Crystals of three elements: elastic constant C44 and maximum zone-centre phonon frequency without LO shift

This table covers 15 crystals of three elements. Their elastic constant C44 and maximum zone-centre phonon frequency without LO shift were calculated in VASP 6.6.1 at the PBE level.

\begin{tabular}{lrrr}
\hline
crystal & structure & C44 (GPa) & max. phonon at Γ, no LO shift (cm⁻¹) \\
\hline
MgGeN2 & R3m & 53.2 & 794.0 \\
AlGaO3 & R32 & 94.8 & 680.4 \\
TiNb2N3 & I4/mmm & 106.1 & 562.4 \\
ZnBeS2 & P-4m2 & 59.0 & 549.6 \\
GePb4C3 & P-43m & 39.7 & 434.5 \\
AlGa2P3 & P3m1 & 44.1 & 429.6 \\
ZrTaSi2 & R-3m & 102.7 & 360.8 \\
VNiSi & half-Heusler & 86.0 & 321.8 \\
SrMg2P2 & P-3m1 & 44.6 & 302.1 \\
NbNiSi & half-Heusler & 74.6 & 293.9 \\
VRuSi & half-Heusler & 45.1 & 276.2 \\
LaAl2Pb2 & P-3m1 & 29.1 & 237.1 \\
Cs2SnBr6 & Fm-3m & 4.9 & 195.7 \\
CuPtSb & half-Heusler & 9.9 & 165.2 \\
CdHg4Te5 & I-4m2 & 18.6 & 137.1 \\
\hline
\end{tabular}

Broadly, a higher maximum zone-centre phonon frequency without LO shift goes with a higher elastic constant C44 in this set. MgGeN2 runs against this trend: its maximum zone-centre phonon frequency without LO shift is higher than that of ZrTaSi2 (794.0 cm⁻¹ against 360.8 cm⁻¹), yet its elastic constant C44, at 53.2 GPa, is lower than the 102.7 GPa of ZrTaSi2.